# Calculated density of states near the Fermi level and mean nearest-neighbour distance of crystals that contain tungsten

For 16 crystals that contain tungsten, density of states near the Fermi level and mean nearest-neighbour distance were computed at the PBEsol level using VASP and are summarized in the table.

```
crystal    structure  DOS within 0.2 eV of the Fermi level (states/eV per atom)  mean nearest-neighbour distance (Å)
Ta3W2C5         R-3m                                                      0.326                                2.192
NbW2CN2           Cm                                                      0.304                                2.171
NiPtW2          Pmm2                                                      0.705                                2.677
NbCrWN3         Imm2                                                      0.420                                2.074
Ti2TaWN2        P4mm                                                      0.780                                2.143
Co4Ru2WMo       Amm2                                                      0.793                                2.519
CuRuWMo         Pmm2                                                      0.748                                2.663
HfTa2W2C5       C2/m                                                      0.325                                2.178
TiAl5WMo      P4/mmm                                                      0.721                                2.744
Ta2W3N5           Cm                                                      0.415                                2.182
Ta5W            Cmmm                                                      1.111                                2.797
Ta5W            P2/m                                                      1.063                                2.798
TiWSi2        Pmc2_1                                                      0.696                                2.484
WB2           P6/mmm                                                      0.453                                1.962
TaW             P3m1                                                      0.848                                2.725
WGeO4           Cmmm                                                      0.285                                1.908
```

Among the listed crystals, density of states near the Fermi level is highest for Ta5W (Cmmm) (1.111 states/eV per atom) and lowest for WGeO4 (0.285 states/eV per atom). A larger mean nearest-neighbour distance is mostly accompanied by a higher density of states near the Fermi level. Ta3W2C5 deviates from this trend: its mean nearest-neighbour distance (2.192 Å) exceeds that of Ti2TaWN2 (2.143 Å), yet its density of states near the Fermi level (0.326 states/eV per atom) is lower than that of Ti2TaWN2 (0.780 states/eV per atom). Mean nearest-neighbour distance is almost the same for Ti2TaWN2 and HfTa2W2C5 (2.143 Å, 2.178 Å), whereas their density of states near the Fermi level values are 0.780 states/eV per atom and 0.325 states/eV per atom.